### Computed mean nearest-neighbour distance, effective electron mass and effective hole mass for crystals that contain lithium

What follows are the calculated mean nearest-neighbour distance, effective electron mass and effective hole mass of 8 crystals that contain lithium. The method was r2SCAN+D3(BJ)-ATM, and the program was the unnamed code.

| crystal | mean nearest-neighbour distance (Å) | electron mass (mₑ) | hole mass (mₑ) |
|---|---|---|---|
| LiTaSe3 (R3c) | 2.4779 | 0.42 | 0.46 |
| LiGaSe2 (I-42d) | 2.4363 | 0.28 | 0.49 |
| LiNbS3 (R3c) | 2.3451 | 0.72 | 0.81 |
| Na3LiH4 (Pm-3m) | 2.3031 | 0.63 | 1.06 |
| LiScO2 (P6_3/mmc) | 1.8485 | 0.60 | 1.17 |
| LiTaTeO6 (Imma) | 1.9867 | 0.65 | 1.32 |
| Li3Al2GaO6 (C2/m) | 1.9557 | 0.54 | 1.33 |
| LiSiNO (Pca2_1) | 1.7076 | 0.50 | 2.10 |

The mean nearest-neighbour distance spans a range from 1.7076 Å for LiSiNO to 2.4779 Å for LiTaSe3. There is a clear tendency here. The effective hole mass is usually smaller when the mean nearest-neighbour distance is larger. The tendency does not hold for LiTaTeO6 and LiScO2. Of the two, LiTaTeO6 has the larger mean nearest-neighbour distance, at 1.9867 Å compared with 1.8485 Å. But its effective hole mass of 1.32 mₑ is larger than the 1.17 mₑ of LiScO2.